Here we look at 7 zinc-doped crystals. For each of them the table gives the maximum gap near the Fermi level, change in volume per atom and distance to the site's neighbours, calculated with LDA in VASP.

```
crystal     crystal structure                      defect  max. gap near the Fermi level (eV)  change in volume (%)  mean distance to neighbours (Å)
Al5GaSb6                 P3m1  Zn-doped, cell of 36 atoms                                 0.4                 -0.49                           2.5907
Ga4AsP3                 P-4m2  Zn-doped, cell of 32 atoms                                 1.1                 -0.28                           2.3555
Sc2Al2InN5                R3m  Zn-doped, cell of 40 atoms                                 1.1                  0.69                           2.1672
AgAuF4                 I4/mcm  Zn-doped, cell of 24 atoms                                 0.5                 -4.24                           2.1628
AlInO3                    R3c  Zn-doped, cell of 40 atoms                                 2.4                  1.81                           2.0425
Al2InN3                Cmc2_1  Zn-doped, cell of 24 atoms                                 1.9                  1.03                           2.0055
GaAlN2                   P3m1  Zn-doped, cell of 36 atoms                                 2.9                  0.21                           1.9811
```

- The maximum gap near the Fermi level ranges from 0.4 eV for Zn-doped Al5GaSb6 to 2.9 eV for Zn-doped GaAlN2.
- If we compare the maximum gap near the Fermi level with the distance to the site's neighbours, we see a general tendency for a larger maximum gap near the Fermi level to come with a smaller distance to the site's neighbours.
- An exception is Zn-doped Ga4AsP3. Its maximum gap near the Fermi level (1.1 eV) is larger than that of Zn-doped AgAuF4 (0.5 eV), while its distance to the site's neighbours (2.3555 Å) is larger than that of Zn-doped AgAuF4 (2.1628 Å).